**Density and mean nearest-neighbour distance of crystals of space group R-3m that contain lutetium**

This table covers 8 crystals of space group R-3m that contain lutetium. Its columns give the density and mean nearest-neighbour distance, computed with PET-OMAD-S using UPET 0.3.1. The mean atomic mass needs no calculation of this kind. You can read it off the formula.

| crystal | density (g/cm³) | mean atomic mass (u) | mean nearest-neighbour distance (Å) |
|---|---|---|---|
| Rb3Lu2P3 | 3.742 | 87.41 | 2.910 |
| KLuS2 | 4.798 | 69.55 | 2.804 |
| NaLuS2 | 5.125 | 65.52 | 2.728 |
| RbLuS2 | 5.298 | 81.14 | 2.841 |
| CsLuS2 | 5.747 | 93.00 | 2.880 |
| LuZr2B6 | 7.615 | 46.92 | 2.059 |
| LuAgO2 | 8.535 | 78.71 | 2.072 |
| Lu | 10.742 | 174.97 | 3.353 |

In the table, Lu has the largest mean nearest-neighbour distance. That value is 3.353 Å. At the other end sits LuZr2B6, with 2.059 Å. The mean nearest-neighbour distance and the mean atomic mass tend to move together. A larger mean nearest-neighbour distance usually comes with a higher mean atomic mass. There can be exceptions. Compare Rb3Lu2P3 with CsLuS2. The mean nearest-neighbour distance is 2.910 Å for Rb3Lu2P3 and 2.880 Å for CsLuS2. The mean atomic mass is 87.41 u for Rb3Lu2P3 and 93.00 u for CsLuS2. So here the trend breaks, since the mean atomic mass of Rb3Lu2P3 is lower. Take this series: NaLuS2 2.728 Å, KLuS2 2.804 Å, RbLuS2 2.841 Å, CsLuS2 2.880 Å. One element steps down its group. With each step the mean nearest-neighbour distance increases.